Calculated mean nearest-neighbour distance and net spin moment per atom for sheets that contain vanadium

Calculated with PBEsol in VASP 6.6.1: mean nearest-neighbour distance and net spin moment per atom of 9 sheets that contain vanadium.

\begin{tabular}{lrr}
\hline
crystal & mean nearest-neighbour distance (Å) & net moment per atom (μB) \\
\hline
VSbP2Cl2 & 2.54 & 0.3 \\
HfVTe2Se2 & 2.60 & 0.2 \\
V3SnS8 & 2.38 & 0.2 \\
ZrVTe2Se2 & 2.60 & 0.2 \\
TiVTe2Se2 & 2.56 & 0.2 \\
HfVS4 & 2.40 & 0.2 \\
VSbTe3Se & 2.64 & 0.2 \\
VAlTe2Se2 & 2.54 & 0.1 \\
VSnSe2S2 & 2.43 & 0.1 \\
\hline
\end{tabular}

No clear link between net spin moment per atom and mean nearest-neighbour distance appears here. VSbTe3Se has the largest mean nearest-neighbour distance in the table, 2.64 Å. V3SnS8 has the smallest, 2.38 Å.